The following table collects the calculated distance to the site's neighbours, change in volume per atom and maximum gap near the Fermi level of 12 point defects in crystals that contain sulfur. The calculations were carried out in the unnamed plane-wave code at the PBEsol level.

```
crystal       crystal structure                                             defect  mean distance to neighbours (Å)  change in volume (%)  max. gap near the Fermi level (eV)
MgCdSeS                    Pmm2                         Te-doped, cell of 32 atoms                            2.743                  1.39                                 1.4
MgZnCd2S4                    Pm  6.25% Cl, −1.2% biaxial strain in the (001) plane                            2.737                  2.10                                 1.5
ScIn3S6                      R3                         Se-doped, cell of 30 atoms                            2.704                  0.83                                 1.3
Mg2Zn3S5                    R3m                                           6.67% Br                            2.680                  3.56                                 2.1
Y2CdS4                   spinel                         Bi-doped, cell of 28 atoms                            2.670                  1.96                                 1.3
GeS2                      I-42d                                           3.12% Te                            2.544                  1.65                                 1.8
Cd3Se2S                      Cm                          P-doped, cell of 36 atoms                            2.483                 -0.06                                 0.6
BeAg2SnS4                   I-4                         In-doped, cell of 32 atoms                            2.460                 -0.14                                 0.9
CdAg2SnSe2S2               Fmm2                                             25% Zn                            2.413                 -0.37                                 0.6
ZnAg2SiS4                    Pc                          O-doped, cell of 32 atoms                            2.295                 -1.36                                 1.6
ZnAg2SnS4                 I-42m                         Ge-doped, cell of 32 atoms                            2.264                 -1.57                                 0.2
Cu2ZnSnS4                   I-4                                           12.5% Si                            2.178                 -1.22                                 0.2
```

The mean maximum gap near the Fermi level is 0.5 eV over the 4 crystals that contain tin and 1.4 eV over the remaining ones. The change in volume per atom and the maximum gap near the Fermi level tend to rise together across the table. An exception is P-doped Cd3Se2S compared with O-doped ZnAg2SiS4. Although P-doped Cd3Se2S has the larger change in volume per atom, -0.06 % against -1.36 %, its maximum gap near the Fermi level of 0.6 eV is smaller than the 1.6 eV of O-doped ZnAg2SiS4.